## Table of volume per atom and formation energy for crystals of space group P4mm

This entry holds the volume per atom and formation energy of 11 crystals of space group P4mm, as calculated with LDA in CP2K.

\begin{tabular}{lrr}
\hline
crystal & volume per atom (Å³) & formation energy (eV/atom) \\
\hline
ScNiO3 & 10.0 & -2.15 \\
MgSnO2 & 16.9 & -1.82 \\
CoBiO3 & 11.0 & -1.16 \\
CoSbO3 & 10.7 & -1.14 \\
CoAsO3 & 10.0 & -0.95 \\
CoPO3 & 9.6 & -0.84 \\
CsTi2PC & 23.1 & -0.44 \\
RbTi2PC & 21.9 & -0.43 \\
GeSnTeSe & 26.5 & -0.20 \\
Ga2BiSb & 24.9 & 0.06 \\
Sn2TeSe & 26.0 & 0.15 \\
\hline
\end{tabular}

Of all entries, Sn2TeSe shows the highest formation energy (0.15 eV/atom) and ScNiO3 the lowest (−2.15 eV/atom). There is a tendency for formation energy and volume per atom to go up together, with some exceptions. CoPO3 and MgSnO2 go against this tendency. CoPO3 has the higher formation energy (−0.84 eV/atom against −1.82 eV/atom), yet its volume per atom is smaller (9.6 Å³ against 16.9 Å³). The same kind of departure appears for CoAsO3 and CoBiO3. Here CoAsO3 reaches a higher formation energy, −0.95 eV/atom as opposed to −1.16 eV/atom, and still its volume per atom is smaller, at 10.0 Å³ compared with 11.0 Å³ for CoBiO3. When one element is replaced by the next one down its group, the formation energy goes down every time: CoPO3 −0.84 eV/atom, CoAsO3 −0.95 eV/atom, CoSbO3 −1.14 eV/atom, CoBiO3 −1.16 eV/atom.

Whether all of these crystals can be made is not something these calculations can tell. Some exist only on paper.